**Point defects in crystals that contain magnesium: gap between filled and empty levels, outward shift of the neighbours and maximum shift of a host atom**

Here are 13 point defects in crystals that contain magnesium, each with its gap between filled and empty levels, outward shift of the neighbours and maximum shift of a host atom as calculated by PBEsol. The calculations were run in the unnamed plane-wave code.

| crystal | crystal structure | defect | gap between filled and empty levels (eV) | mean outward shift of neighbours (Å) | max. shift of a host atom (Å) |
|---|---|---|---|---|---|
| MgZn6Te2Se5 | R3m | Zn vacancy (site 2 of 6), cell of 41 atoms | 0.0 | -0.3 | 0.29 |
| MgTiO3 | C2/m | O vacancy (4-fold site), cell of 29 atoms | 0.5 | 0.0 | 0.10 |
| Mg3ZnSi4N8 | P1 | N vacancy (site 4 of 8), cell of 31 atoms | 0.4 | 0.0 | 0.15 |
| Mg2ZnO3 | P-3m1 | Zn-on-Mg antisite, cell of 24 atoms | 2.6 | 0.0 | 0.03 |
| MgCdSeS | Pmm2 | Cd vacancy, cell of 31 atoms | 1.3 | -0.4 | 0.88 |
| Mg2SeS | P-4m2 | Mg vacancy, cell of 31 atoms | 0.0 | -0.1 | 0.32 |
| MgCoGeO4 | Imma | Ge vacancy, cell of 27 atoms | 0.1 | 0.3 | 0.45 |
| Mg4ZrHfO8 | C2/m | Hf-on-Mg antisite (4-fold site), cell of 28 atoms | 0.0 | -0.1 | 0.19 |
| MgZn7O8 | Amm2 | Mg-on-Zn antisite (site 3 of 4), cell of 32 atoms | 1.0 | 0.0 | 0.02 |
| MgIn2O4 | spinel | Mg vacancy, cell of 27 atoms | 0.0 | 0.2 | 0.17 |
| Mg2TeS | P3m1 | Mg vacancy (next to 1 S and 3 Te), cell of 35 atoms | 0.0 | -0.3 | 0.41 |
| MgS | P6_3mc | Mg vacancy (site 3 of 4), cell of 63 atoms | 0.3 | 0.2 | 0.33 |
| MgGa2GeN4 | I-4 | Ge-on-Mg antisite, cell of 32 atoms | 0.0 | 0.1 | 0.05 |

The gap between filled and empty levels does not appear to follow the maximum shift of a host atom in any clear way for this set of crystals. On average, the gap between filled and empty levels is 1.0 eV for the 4 crystals that contain zinc and 0.2 eV for the remaining ones.